### Crystals that contain carbon: density and volume per atom

For 11 crystals that contain carbon, the table gives density and volume per atom. Everything in it was computed with PBE in GPAW. The mean atomic mass column comes straight from the formula, not from the calculations.

```
crystal           density (g/cm³)  volume per atom (Å³)  mean atomic mass (u)
HfTaNbC3 (I4mm)            11.611                 11.64                  81.4
Cd3TeC (Pmmm)               6.779                 23.36                  95.4
LiMgC12 (P6/mmm)            2.364                  8.80                  12.5
Si4GeC5 (Cm)                3.740                 10.88                  24.5
ZnNi3C (Pm-3m)              7.851                 10.72                  50.7
TiSi7C8 (P3m1)              3.245                 10.89                  21.3
SiC7 (Amm2)                 3.352                  6.95                  14.0
ScZnInC2 (P-4m2)            5.302                 15.61                  49.8
Ru4GeC3 (R3m)               8.236                 12.93                  64.1
Hf2Ta3WC6 (C2)             13.943                 11.47                  96.3
TiTa5C6 (Pmmm)             12.801                 11.08                  85.4
```

Hf2Ta3WC6 has the highest density in the table (13.943 g/cm³), and LiMgC12 has the lowest density (2.364 g/cm³). Broadly, the crystals with a higher density are the ones with a higher mean atomic mass, though there are exceptions. It doesn't hold for HfTaNbC3 and Cd3TeC. With 11.611 g/cm³ against 6.779 g/cm³, HfTaNbC3 has the higher density of the two, yet its mean atomic mass (81.4 u) is lower than that of Cd3TeC (95.4 u). More room per atom is what makes Cd3TeC less dense than HfTaNbC3: 23.36 Å³ versus 11.64 Å³. That outweighs the heavier atoms of Cd3TeC, since density is just mean atomic mass over volume per atom. Taking the 3 crystals that contain tantalum as one group, their mean density is 12.785 g/cm³, while the other crystals average 5.109 g/cm³.

Keep in mind that PBE tends to overestimate volumes a little, which makes the densities slightly too low. Bear in mind that some of these crystals exist only on paper, and calculations like these don't show which ones can be made.